We calculated the density of states near the Fermi level and formation energy for 9 crystals of space group C2/m, using PBE in SIESTA 5.4.2, and collected the results in the table that follows. The mean atomic mass column is different from the others, since it comes straight from the formula rather than from any calculation.

```
crystal     mean atomic mass (u)  DOS within 0.2 eV of the Fermi level (states/eV per atom)  formation energy (eV/atom)
Fe7Ni                      56.20                                                        0.7                      −0.016
WMo6                      108.51                                                        0.6                       0.000
W3Mo4                     133.62                                                        0.5                      −0.004
TaNb4N5                    62.26                                                        0.4                      −1.194
NbV2Si6                    40.37                                                        0.4                      −0.431
CaLaAg4Ge4                 90.10                                                        0.3                      −0.390
Mg2Ag5                     83.99                                                        0.3                      −0.184
NbW2Si6                    69.90                                                        0.3                      −0.407
ZrHfH4                     45.62                                                        0.2                      −0.615
```

If you run down the column, WMo6 has the highest formation energy at 0.000 eV/atom, and TaNb4N5 has the lowest at −1.194 eV/atom. There is a tendency here: where the mean atomic mass is higher, the formation energy is usually higher too. The tendency does not hold for every pair. TaNb4N5 has the higher mean atomic mass (62.26 u against 40.37 u for NbV2Si6), yet its formation energy of −1.194 eV/atom is lower than that of NbV2Si6, at −0.431 eV/atom. Of the crystals here, 3 contain niobium. Their mean formation energy is −0.677 eV/atom, against −0.202 eV/atom for the others.